## Computed median optical transition energy, reflectance at 589 nm and onset of strong absorption across crystals that contain lutetium

Calculated with PBEsol (shifted to the HSE06 gap) in VASP 6.6.1, the median optical transition energy, reflectance at 589 nm and onset of strong absorption of 6 crystals that contain lutetium are collected in the table below.

```
crystal     structure  median optical transition energy (eV)  reflectance at 589 nm (%)  onset of absorption above 10 per μm (eV)
Lu2NbVO8           C2                                   8.92                       15.6                                      4.60
LaLu2YO6       Pmn2_1                                  10.49                       12.0                                      6.61
LaLuO3           Pnma                                  10.75                       11.9                                      6.81
LaLu4Y3O12         Pm                                  10.51                       11.8                                      6.68
LuYO3            Pnma                                  10.54                       11.6                                      6.96
LaLuAl2O6       P-3m1                                  11.65                       10.2                                      6.16
```

As a general tendency, a higher median optical transition energy goes with a lower reflectance at 589 nm in this table. Against the tendency, LaLuO3 shows a higher median optical transition energy than LaLu4Y3O12 (10.75 eV vs. 10.51 eV), while its reflectance at 589 nm is higher (11.9 % vs. 11.8 %). At the top of the reflectance at 589 nm range sits Lu2NbVO8 with 15.6 %. At the bottom is LaLuAl2O6 with 10.2 %.